Below are PBE values of defect formation energy and density of states near the Fermi level for 15 point defects in crystals that contain silicon, all calculated with SIESTA 5.4.2.

```
crystal,crystal structure,defect,defect formation energy (eV),DOS within 0.4 eV of the Fermi level (states/eV per atom)
Ti2TaVSi4,Pmm2,"Ta vacancy, cell of 31 atoms",1.62,0.616
Ni2Si,antifluorite,"Si interstitial, cell of 25 atoms",0.82,0.597
LaRu2Si2,I4/mmm,"Si-on-Ru antisite, cell of 25 atoms",1.75,0.575
TiNiSi4,R-3m,"Ti-on-Si antisite (10-fold site), cell of 24 atoms",-0.24,0.391
Ta10Si3Ge3,Fmm2,"Ta vacancy (next to 2 Ge, 3 Si and 6 Ta), cell of 31 atoms",2.71,0.367
PdPt3Si2,C222,"Pt vacancy (site 3 of 3), cell of 23 atoms",1.92,0.348
NiPdSi2,Pmn2_1,"Si-on-Ni antisite, cell of 32 atoms",2.45,0.347
Pd6Si2Ge,P-6,"Si vacancy (site 1 of 2), cell of 26 atoms",2.61,0.341
NbSiC2,P6_3mc,"Nb vacancy, cell of 31 atoms",3.47,0.297
SrAl2Si2,P-3m1,"Al vacancy, cell of 29 atoms",2.45,0.282
Si2Ge5Sn,P3m1,"Sn vacancy, cell of 31 atoms",1.29,0.236
NaAlSi,Cmme,"Na vacancy, −1% biaxial strain in the (110) plane, cell of 23 atoms",1.04,0.191
Si4Ge2SnC3,Cm,"Ge interstitial, cell of 31 atoms",2.00,0.186
Si2GeC,P3m1,"Ge-on-Si antisite (3-fold site), cell of 36 atoms",0.31,0.168
SiGe4C5,Cm,"C vacancy (site 2 of 5), cell of 29 atoms",1.31,0.138
```

The C vacancy in SiGe4C5 sits at the bottom of the density of states near the Fermi level range with 0.138 states/eV per atom, and the Ta vacancy in Ti2TaVSi4 at the top with 0.616 states/eV per atom. The table shows no clear relation between defect formation energy and density of states near the Fermi level. The mean density of states near the Fermi level is 0.197 states/eV per atom among the 4 crystals that contain carbon and 0.390 states/eV per atom among the rest.